**Table of Fermi velocity, mean nearest-neighbour distance and density of states near the Fermi level for crystals of two elements**

For 10 crystals of two elements, I calculated the Fermi velocity, mean nearest-neighbour distance and density of states near the Fermi level with optB88-vdW in VASP, and the results are in the table below. Only the mean atomic mass is not a result of the calculations, since it follows from the formula.

\begin{tabular}{lrrrrr}
\hline
crystal & structure & mean Fermi velocity (×10⁵ m/s) & mean nearest-neighbour distance (Å) & mean atomic mass (u) & DOS within 0.2 eV of the Fermi level (states/eV per atom) \\
\hline
LaMg3 & Fm-3m & 5.4 & 3.235 & 53.0 & 0.52 \\
YMg3 & Fm-3m & 6.2 & 3.150 & 40.5 & 0.47 \\
ScAl3 & Cu3Au type & 7.1 & 2.901 & 31.5 & 0.33 \\
ScCu & CsCl type & 4.8 & 2.806 & 54.3 & 0.69 \\
Pd3Pt & P-6m2 & 2.4 & 2.765 & 128.6 & 2.28 \\
Ni3Sn & Fm-3m & 4.6 & 2.568 & 73.7 & 0.71 \\
ZnNi3 & Cu3Au type & 2.5 & 2.527 & 60.4 & 1.03 \\
FeNi3 & Cu3Au type & 2.7 & 2.498 & 58.0 & 0.81 \\
MgB & P6\_3/mmc & 10.1 & 2.067 & 17.6 & 0.25 \\
PtB & P6\_3/mmc & 6.0 & 1.991 & 102.9 & 0.39 \\
\hline
\end{tabular}

Broadly speaking, a crystal with a higher Fermi velocity has a lower density of states near the Fermi level, but the pattern is not strict. YMg3 and PtB go the other way. The Fermi velocity is 6.2 ×10⁵ m/s for YMg3 and 6.0 ×10⁵ m/s for PtB, so higher for YMg3, but the density of states near the Fermi level of YMg3 is higher, 0.47 states/eV per atom against 0.39 states/eV per atom. MgB has the highest Fermi velocity in the table, at 10.1 ×10⁵ m/s, and Pd3Pt the lowest, at 2.4 ×10⁵ m/s.